# Calculated volume per atom and density of crystals that contain antimony

Listed below are 9 crystals that contain antimony together with their volume per atom and density, as calculated in Quantum ESPRESSO at the rev-vdW-DF2 level. The mean atomic mass in the table is not a calculated result. It follows directly from the chemical formula.

```
crystal    structure  mean atomic mass (u)  volume per atom (Å³)  density (g/cm³)
B6SbN5           R32                    21                 10.85              3.3
B3SbN2         P-6m2                    30                 14.37              3.5
GeSb2S4        I-4m2                    63                 23.11              4.6
BSbAs2         P-3m1                    71                 19.67              6.0
BSb           P4/nmm                    66                 18.17              6.1
Ga2InSbN2       P3m1                    67                 18.28              6.1
SnSb2Te4        R-3m                   125                 32.59              6.4
Bi2Sb2S3        R-3m                   108                 27.42              6.6
WSbCl          P-6m2                   114                 20.97              9.0
```

Of the crystals listed, SnSb2Te4 has the largest volume per atom (32.59 Å³) and B6SbN5 the smallest (10.85 Å³). There is a tendency, rather than a strict rule, for a larger volume per atom to accompany a higher mean atomic mass. One case running against this is GeSb2S4, whose volume per atom (23.11 Å³) exceeds that of BSbAs2 (19.67 Å³) while its mean atomic mass (63 u) is lower than that of BSbAs2 (71 u). If we separate out the 3 crystals that contain nitrogen, their mean volume per atom comes to 14.50 Å³, compared with 23.66 Å³ for the rest.